Crystals of two elements: maximum atomic spin moments

The maximum atomic spin moments below are computed values. We got them with r2SCAN in the unnamed code, for 11 crystals of two elements. We didn't relax the structures in this step. They'd been relaxed with PBE before. Everything is calculated except the mean atomic mass. That one you read off the formula.

```
crystal,max. spin moment of an atom (μB),mean atomic mass (u)
MnO2 (Fd-3m),2.615,29.0
V2O3 (R-3c),1.316,30.0
Fe4O5 (Cmcm),3.775,33.7
CoO (R-3m),2.487,37.5
MnS (NiAs type),4.153,43.5
AlNi3 (P-3m1),0.791,50.8
Fe5Co (Cmmm),2.804,56.4
Fe3Ni2 (C2/m),2.932,57.0
Co3W (P6_3/mmc),0.763,90.2
FePd3 (Pmmm),3.485,93.8
FePt3 (P4/mmm),3.632,160.3
```

Which crystal has the largest maximum atomic spin moment? That's MnS, at 4.153 μB. The smallest belongs to Co3W, at 0.763 μB. What about the mean atomic mass and the maximum atomic spin moment? In this table I don't see a clear link between them. Split the table. The 5 crystals that contain iron have a mean maximum atomic spin moment of 3.326 μB. The others have 2.021 μB.